For 7 crystals that contain sulfur we compute the minimum direct gaps with r2SCAN+D4, using VASP 6.6.1, and collect the results in the table below. The crystal structures used here come from an earlier relaxation with r2SCAN+D3(BJ). The calculations do not produce the mean atomic mass. We obtain it from the formula.

```
crystal     structure  mean atomic mass (u)  minimum direct gap (eV)
H3C4S2NO          P-1                    13                      1.4
H2C3S2         P2_1/c                    15                      1.4
HgH3CSO3         C2/c                    33                      3.5
MgIn2S4        P6_3mc                    55                      1.0
In2S3            R-3m                    65                      1.4
In4Se3S3         P2/m                    79                      0.7
Sb4Te3Se2S         Cm                   106                      0.3
```

Among these crystals, HgH3CSO3 has the largest minimum direct gap, 3.5 eV, and Sb4Te3Se2S the smallest, 0.3 eV. Crystals with a higher mean atomic mass mostly have a smaller minimum direct gap. HgH3CSO3 and H3C4S2NO depart from the trend. With a mean atomic mass of 33 u, HgH3CSO3 exceeds H3C4S2NO (13 u), yet the minimum direct gap of HgH3CSO3, 3.5 eV, is larger than that of H3C4S2NO, 1.4 eV. The 3 crystals that contain carbon have a mean minimum direct gap of 2.1 eV, the others one of 0.8 eV.